### Debye temperature and mean nearest-neighbour distance across a set of crystals of four elements

The table below lists the Debye temperature and mean nearest-neighbour distance of 9 crystals of four elements, which I calculated with PBE in SIESTA.

| crystal | elastic Debye temperature (K) | mean nearest-neighbour distance (Å) |
|---|---|---|
| Mg4SiSnO8 (F-43m) | 648 | 1.904 |
| Na4SeSO8 (F222) | 385 | 1.833 |
| AlInSbP (Pmm2) | 284 | 2.558 |
| CsRbMnF6 (F-43m) | 154 | 2.129 |
| TiNbW2O8 (Pmmm) | 551 | 2.002 |
| Cs4MnCoS4 (I222) | 154 | 2.801 |
| Mg2SiSnO6 (R3) | 664 | 1.909 |
| Na3SbSe2S2 (Fmm2) | 162 | 2.641 |
| HfSi2SnO8 (I-4m2) | 580 | 1.732 |

I split the table into the 5 crystals that contain oxygen and the remainder. The mean Debye temperature was 566 K for the first group and 188 K for the second. There was a general tendency for a higher Debye temperature to go with a smaller mean nearest-neighbour distance. One exception was Mg2SiSnO6: its Debye temperature was higher than that of Na4SeSO8 (664 K against 385 K), yet its mean nearest-neighbour distance was larger (1.909 Å against 1.833 Å).